Results for crystals of four elements: minimum direct gap and effective electron mass

For 12 crystals of four elements, the table shows the minimum direct gap and effective electron mass. These were obtained from LDA calculations in GPAW with local orbitals. The geometry of each crystal was relaxed beforehand, using r2SCAN.

```
crystal     structure  minimum direct gap (eV)  electron mass (mₑ)
WSi2GeO8         P3m1                      2.5                1.86
MgBeSi2As4        I-4                      1.2                0.42
Mg2SiGeO6          Cc                      3.5                0.42
Cd5SnSeS5          Cm                      1.5                0.35
Ba2TlPCl2       P-6m2                      0.5                0.32
ZrTiSn2O6      P4/mmm                      1.5                0.25
MgBeGe2As4        I-4                      0.6                0.19
BeCd5SeS5          Cm                      1.0                0.13
MgCd5SeS5          Cm                      1.0                0.12
ZnCd5SeS5          Cm                      0.8                0.10
Zn2AlAgSe4      I-42m                      0.9                0.09
Cd5HgSeS5          Cm                      0.4                0.06
```

The table shows a link between the two properties. A larger minimum direct gap mostly comes with a larger effective electron mass. The tendency fails for MgCd5SeS5 and Ba2TlPCl2. Of the two, MgCd5SeS5 has the larger minimum direct gap, with 1.0 eV against 0.5 eV. But the effective electron mass of MgCd5SeS5 is smaller: 0.12 mₑ against 0.32 mₑ. The effective electron mass of WSi2GeO8 is 1.86 mₑ, the largest in the table. The effective electron mass of Cd5HgSeS5 is 0.06 mₑ, the smallest. If only the 3 crystals that contain silicon are counted, the mean effective electron mass is 0.90 mₑ. The other crystals give a mean of 0.18 mₑ.